The distance to the site's neighbours, density of states near the Fermi level, change in volume per atom and substitution energy of point defects in crystals that contain tantalum

Calculated distance to the site's neighbours, density of states near the Fermi level, change in volume per atom and substitution energy are given for 11 point defects in crystals that contain tantalum. The calculations were done with PBE in VASP.

```
crystal   crystal structure                      defect  mean distance to neighbours (Å)  DOS within 0.4 eV of the Fermi level (states/eV per atom)  change in volume (%)  substitution energy (eV)
Ta2WMoN4              P-6m2  Nb-doped, cell of 32 atoms                             2.18                                                       0.32                  0.30                      −2.0
TaNbN                  P31m   C-doped, cell of 27 atoms                             2.17                                                       0.38                  0.38                       1.0
TaNbC2                P-6m2  Sn-doped, cell of 36 atoms                             2.46                                                       0.61                  1.19                       3.1
Ta2Si                I4/mcm  Ge-doped, cell of 24 atoms                             2.66                                                       0.60                  0.59                       0.9
ScTaMo4               F-43m  Hf-doped, cell of 24 atoms                             3.15                                                       0.58                 −0.01                      −0.4
TaNbCo4               F-43m  Al-doped, cell of 24 atoms                             2.40                                                       1.45                  1.08                      −0.8
Ta2W                 P4/mmm   V-doped, cell of 24 atoms                             2.84                                                       0.95                 −1.00                       0.2
TaNb3N4               P-6m2  Mo-doped, cell of 32 atoms                             2.22                                                       0.10                 −0.48                       1.3
TaCo2           cubic Laves  Nb-doped, cell of 24 atoms                             2.82                                                       1.47                  0.01                       0.2
Ta2NbSi6               C222  Hf-doped, cell of 36 atoms                             2.74                                                       0.31                  0.74                       0.2
Ta4NbC5                C2/m   B-doped, cell of 30 atoms                             2.26                                                       0.33                  0.53                       0.0
```

The distance to the site's neighbours and the substitution energy are not related in any clear way here. A close pair in distance to the site's neighbours is formed by Nb-doped Ta2WMoN4 and C-doped TaNbN, with 2.18 Å and 2.17 Å. In substitution energy they are clearly apart: −2.0 eV and 1.0 eV. The defect energies are for neutral defects, with atoms exchanged with the pure elements.